## Computed Fermi velocity and density of states near the Fermi level for crystals that contain aluminium

The following table holds Fermi velocity and density of states near the Fermi level of 7 crystals that contain aluminium, as computed with WC in FLEUR. The structures come from an earlier relaxation with PBE, a different method from the one used here. The mean atomic mass is not a calculated result. It follows directly from the formula.

```
crystal     structure  mean Fermi velocity (×10⁵ m/s)  DOS within 0.2 eV of the Fermi level (states/eV per atom)  mean atomic mass (u)
TiAl2Pt       Heusler                             2.8                                                        0.7                 74.23
NbAl2Ni         I-4m2                             2.9                                                        0.9                 51.39
TaAl2Pt        I4/mmm                             3.5                                                        0.6                107.50
LiMgAl   half-Heusler                             8.9                                                        0.5                 19.41
AlCu2Ag          Cmmm                             9.8                                                        0.3                 65.49
Al2NiCu       Heusler                            10.1                                                        0.2                 44.05
AlSb         I4_1/amd                            10.3                                                        0.5                 74.37
```

The density of states near the Fermi level is highest for NbAl2Ni (0.9 states/eV per atom) and lowest for Al2NiCu (0.2 states/eV per atom). We see a general tendency for a higher Fermi velocity to go with a lower density of states near the Fermi level. AlSb and AlCu2Ag do not fit the tendency. With the higher Fermi velocity (10.3 ×10⁵ m/s against 9.8 ×10⁵ m/s), AlSb still has the higher density of states near the Fermi level (0.5 states/eV per atom against 0.3 states/eV per atom). Al2NiCu and AlSb have nearly the same Fermi velocity (10.1 ×10⁵ m/s and 10.3 ×10⁵ m/s), but their density of states near the Fermi level differs clearly: 0.2 states/eV per atom against 0.5 states/eV per atom.